Calculated Debye temperature and elastic constant C44 across crystals that contain phosphorus

Using PBEsol in the unnamed code, we calculated the Debye temperature and elastic constant C44 of 11 crystals that contain phosphorus, and the results are listed below. Mean atomic mass needs no calculation of the crystal. It is fixed by the formula. Keep in mind that a calculation like this cannot show whether each crystal can be made. Some are known only on paper.

<table>
<tr><th>crystal</th><th>mean atomic mass (u)</th><th>elastic Debye temperature (K)</th><th>C44 (GPa)</th></tr>
<tr><td>Zn2SiGeP4 (I-4)</td><td>44</td><td>458.9</td><td>68.61</td></tr>
<tr><td>Al2GaAs2P (P3m1)</td><td>51</td><td>395.0</td><td>37.74</td></tr>
<tr><td>Al4SbAs2P (P3m1)</td><td>51</td><td>365.1</td><td>28.69</td></tr>
<tr><td>ZrTiCo2P2 (P-4m2)</td><td>53</td><td>545.5</td><td>94.87</td></tr>
<tr><td>Ca3Ag3AsP2 (P-62m)</td><td>65</td><td>355.7</td><td>50.16</td></tr>
<tr><td>Ga4SbAs2P (R3m)</td><td>73</td><td>315.3</td><td>35.34</td></tr>
<tr><td>In5AsP3N (R3m)</td><td>76</td><td>271.0</td><td>26.16</td></tr>
<tr><td>In5AsP4 (I-4)</td><td>77</td><td>281.4</td><td>41.55</td></tr>
<tr><td>MgCdPb2P4 (I-4)</td><td>84</td><td>234.2</td><td>32.31</td></tr>
<tr><td>HfRhP (half-Heusler)</td><td>104</td><td>314.9</td><td>76.23</td></tr>
<tr><td>In3Bi2P (P3m1)</td><td>132</td><td>161.1</td><td>14.64</td></tr>
</table>

In most cases, the crystals with a higher Debye temperature show a lower mean atomic mass. Exceptions exist. Take HfRhP: its Debye temperature, 314.9 K, is higher than that of In5AsP3N, 271.0 K. Yet its mean atomic mass, 104 u, is higher than that of In5AsP3N, 76 u.